Crystals that contain indium: calculated formation energy and bulk modulus

We calculated the formation energy and bulk modulus of 15 crystals that contain indium using LDA as implemented in CP2K 2026.2, and the results are collected in the following table. The mean atomic mass is not a calculated result but follows directly from the chemical formula.

```
crystal            formation energy (eV/atom)  mean atomic mass (u)  bulk modulus (GPa)
GaInSb2 (R-3m)                         0.0153                107.02                63.4
AlIn3Sb3P (R3m)                       -0.1384                 95.96                53.2
Ga2InSbAs2 (Imm2)                     -0.2029                 87.64                61.3
In3As2P (P3m1)                        -0.2059                 87.55                63.0
GaInAs2 (P3m1)                        -0.2303                 83.60                64.3
Ga2InAs3 (I-4m2)                      -0.2694                 79.84                65.7
InTe (Pnnm)                           -0.2911                121.21                32.4
Al2InSbAs2 (Imm2)                     -0.3018                 73.40                62.7
InAgSe2 (P-4m2)                       -0.3520                 95.16                60.0
InBiSe3 (C2/m)                        -0.4063                112.14                41.2
Al2InAsP2 (P3m1)                      -0.4282                 50.94                76.9
YInAg2S4 (I-4)                        -0.8811                 68.46                66.0
YInN2 (R-3m)                          -1.1137                 57.94               185.4
NaInBr4 (P3m1)                        -1.1368                 76.24                32.4
YInO3 (R3c)                           -2.8338                 50.34               161.7
```

A lower bulk modulus is mostly found in crystals whose mean atomic mass is higher. For GaInSb2 and NaInBr4 the tendency does not hold. With 107.02 u, the mean atomic mass of GaInSb2 is higher than the 76.24 u of NaInBr4, yet its bulk modulus, 63.4 GPa, is higher than 32.4 GPa.